**Density and volume per atom of crystals of two elements**

For 10 crystals of two elements, we calculated the density and volume per atom with MACE-MPA-0 in MACE, and the results are gathered in the table below. The mean atomic mass follows from the formula and does not depend on the calculations.

\begin{tabular}{lrrrr}
\hline
crystal & structure & density (g/cm³) & mean atomic mass (u) & volume per atom (Å³) \\
\hline
PbTe & zinc blende & 5.65 & 167.40 & 49.2 \\
HgPb & R-3m & 11.73 & 203.89 & 28.9 \\
WMo & Pmmm & 14.66 & 139.90 & 15.8 \\
WMo4 & Fmmm & 11.98 & 113.53 & 15.7 \\
Ni7Sn4 & P-6m2 & 9.02 & 80.52 & 14.8 \\
VGe2 & P6\_422 & 7.42 & 65.40 & 14.6 \\
CuRh & Cmmm & 10.24 & 83.23 & 13.5 \\
Ag2O3 & Fdd2 & 6.53 & 52.75 & 13.4 \\
NbMn2 & P6\_3/mmc & 8.53 & 67.59 & 13.2 \\
VSi2 & P6\_422 & 4.70 & 35.70 & 12.6 \\
\hline
\end{tabular}

There is a general tendency for the volume per atom to be larger in crystals whose mean atomic mass is higher. Compare HgPb with PbTe. Although the mean atomic mass of HgPb (203.89 u) is higher than that of PbTe (167.40 u), the volume per atom of HgPb (28.9 Å³) is smaller than that of PbTe (49.2 Å³). The volume per atom ranges from 12.6 Å³ for VSi2 up to 49.2 Å³ for PbTe.